Transverse speed of sound and density of crystals that contain iridium from calculation

Below are 14 crystals that contain iridium. Their transverse speed of sound and density come from PET-MAD-S 1.6 calculations carried out in UPET. Calculations of this kind do not show whether all of these crystals can be made. Some of them exist only on paper.

| crystal | structure | transverse speed of sound (km/s) | density (g/cm³) |
|---|---|---|---|
| IrMoO5 | Amm2 | 3.507 | 6.76 |
| Ti2Al2RhIrRu2 | I4mm | 3.378 | 9.56 |
| NbIr3 | Cu3Au type | 3.259 | 18.74 |
| TaIr3 | Cu3Au type | 3.142 | 21.15 |
| CuPtIrRu | P3m1 | 2.530 | 16.53 |
| IrSnSe | P2_1/c | 2.507 | 10.61 |
| CuIr2W | P4/mmm | 2.498 | 18.68 |
| Cu2Ir | CdI2 type | 2.487 | 13.95 |
| CdIrSi3 | I4mm | 2.137 | 7.99 |
| HfTiIr2Si4 | Pm | 2.082 | 10.07 |
| LiIn2Ir | Heusler | 2.013 | 10.49 |
| PdIrGe | P4/nmm | 1.858 | 13.08 |
| InIrBi | half-Heusler | 1.630 | 12.35 |
| La2Ga4Pd3Ir | P4mm | 1.326 | 9.14 |

Knowing the density of a crystal in this table says little about its transverse speed of sound. TaIr3 has the highest density in the table, 21.15 g/cm³, and IrMoO5 the lowest, 6.76 g/cm³.